The table below lists the density of states near the Fermi level and volume per atom of 12 crystals of three elements, all of which were calculated with BEEF-vdW in VASP 6.6.1.

| crystal | structure | DOS within 0.2 eV of the Fermi level (states/eV per atom) | volume per atom (Å³) |
|---|---|---|---|
| Lu2Y2O | P4/mmm | 1.17 | 23.64 |
| Ag4TeSe5 | I4/m | 0.57 | 23.22 |
| Al4CoIr2 | R-3m | 0.56 | 14.65 |
| HfW2C3 | P-3m1 | 0.46 | 11.07 |
| InCuPd2 | Heusler | 0.42 | 16.20 |
| TaSiC2 | P6_3mc | 0.38 | 12.42 |
| TaMoSi | P-62m | 0.36 | 15.45 |
| NiPdGe2 | P2_1/m | 0.36 | 15.48 |
| SrCu2O3 | Cmmm | 0.34 | 13.99 |
| Zr3Te5Se | R3 | 0.27 | 31.73 |
| ScInTe2 | R-3m | 0.22 | 32.35 |
| TaAlRu2 | Heusler | 0.03 | 14.85 |

Of all the crystals in the table, Lu2Y2O has the highest density of states near the Fermi level at 1.17 states/eV per atom, while TaAlRu2 has the lowest density of states near the Fermi level at 0.03 states/eV per atom. Comparing the volume per atom with the density of states near the Fermi level, no clear relation between the two can be seen for these crystals. Although the volume per atom of Lu2Y2O (23.64 Å³) is almost equal to that of Ag4TeSe5 (23.22 Å³), the two crystals differ clearly in density of states near the Fermi level, with 1.17 states/eV per atom and 0.57 states/eV per atom.